# Crystals of space group Cmmm: calculated minimum optical phonon frequency, shear modulus and formation energy

For 10 crystals of space group Cmmm, the following table gives the minimum optical phonon frequency, shear modulus and formation energy. These values come from calculations with MACE-MPA-0, carried out in MACE 0.3.16.

```json
[
  {"crystal": "YNbO4", "min. optical phonon at Γ (cm⁻¹)": -211.2, "shear modulus (GPa)": 69, "formation energy (eV/atom)": -3.14},
  {"crystal": "TiSiO4", "min. optical phonon at Γ (cm⁻¹)": 174.7, "shear modulus (GPa)": 154, "formation energy (eV/atom)": -2.94},
  {"crystal": "TiNb3O8", "min. optical phonon at Γ (cm⁻¹)": 66.6, "shear modulus (GPa)": 82, "formation energy (eV/atom)": -2.75},
  {"crystal": "CaPt3O6", "min. optical phonon at Γ (cm⁻¹)": 106.1, "shear modulus (GPa)": 64, "formation energy (eV/atom)": -1.22},
  {"crystal": "SiGeS2O2", "min. optical phonon at Γ (cm⁻¹)": -82.2, "shear modulus (GPa)": 58, "formation energy (eV/atom)": -0.98},
  {"crystal": "V4AlGaB4", "min. optical phonon at Γ (cm⁻¹)": 128.8, "shear modulus (GPa)": 138, "formation energy (eV/atom)": -0.62},
  {"crystal": "TiWSi4", "min. optical phonon at Γ (cm⁻¹)": 136.6, "shear modulus (GPa)": 146, "formation energy (eV/atom)": -0.42},
  {"crystal": "GaFe2B2", "min. optical phonon at Γ (cm⁻¹)": 132.4, "shear modulus (GPa)": 102, "formation energy (eV/atom)": -0.26},
  {"crystal": "MnPt5", "min. optical phonon at Γ (cm⁻¹)": 85.6, "shear modulus (GPa)": 77, "formation energy (eV/atom)": -0.26},
  {"crystal": "In3CoNi2", "min. optical phonon at Γ (cm⁻¹)": 48.1, "shear modulus (GPa)": 43, "formation energy (eV/atom)": -0.08}
]
```

The two ends of the table in shear modulus are TiSiO4, with 154 GPa, and In3CoNi2, with 43 GPa, the former having the highest shear modulus and the latter the lowest shear modulus. Crystals with a higher shear modulus tend to have a higher minimum optical phonon frequency as well, although this is a tendency rather than a strict rule. Compare YNbO4 with In3CoNi2: YNbO4 has the higher shear modulus, 69 GPa against 43 GPa, while its minimum optical phonon frequency of -211.2 cm⁻¹ is lower than the 48.1 cm⁻¹ of In3CoNi2. By convention, imaginary phonon frequencies are written in the table as negative numbers, and a structure that has them is not stable in the form shown.